A table of distance to the site's neighbours, density of states near the Fermi level, change in volume per atom and substitution energy for tellurium-doped crystals

Below are the distance to the site's neighbours, density of states near the Fermi level, change in volume per atom and substitution energy of 7 tellurium-doped crystals. All values were calculated with PBE in the unnamed code.

| crystal | crystal structure | defect | mean distance to neighbours (Å) | DOS within 0.4 eV of the Fermi level (states/eV per atom) | change in volume (%) | substitution energy (eV) |
|---|---|---|---|---|---|---|
| Ga4In2Sb5P | Pm | Te-doped, cell of 24 atoms | 2.8372 | 0.126 | 1.243 | -0.079 |
| CuAsS | Pnma | Te-doped, cell of 24 atoms | 2.5758 | 0.127 | 3.239 | 0.640 |
| AlIn4Sb3N2 | R3m | Te-doped, cell of 30 atoms | 2.8933 | 0.249 | 0.821 | -0.590 |
| YPd3I2N2 | Cc | Te-doped, cell of 32 atoms | 2.6522 | 0.424 | -0.341 | 0.747 |
| GaInP2 | C2/m | Te-doped, cell of 36 atoms | 2.8921 | 0.446 | 2.352 | -0.142 |
| Pd8PI | P-4 | Te-doped, cell of 40 atoms | 2.5788 | 0.533 | 1.911 | 1.604 |
| Sc8P3I3 | C2/m | Te-doped, cell of 28 atoms | 2.8246 | 0.780 | -0.094 | -1.088 |

Among these crystals, the substitution energy is highest for Te-doped Pd8PI (1.604 eV) and lowest for Te-doped Sc8P3I3 (-1.088 eV). Crystals with a larger distance to the site's neighbours mostly have a lower substitution energy. Te-doped GaInP2 goes against this tendency: its distance to the site's neighbours is larger than that of Te-doped Sc8P3I3 (2.8921 Å against 2.8246 Å), yet its substitution energy is higher (-0.142 eV against -1.088 eV).

The defect energies are for neutral defects, with atoms exchanged with the pure elements.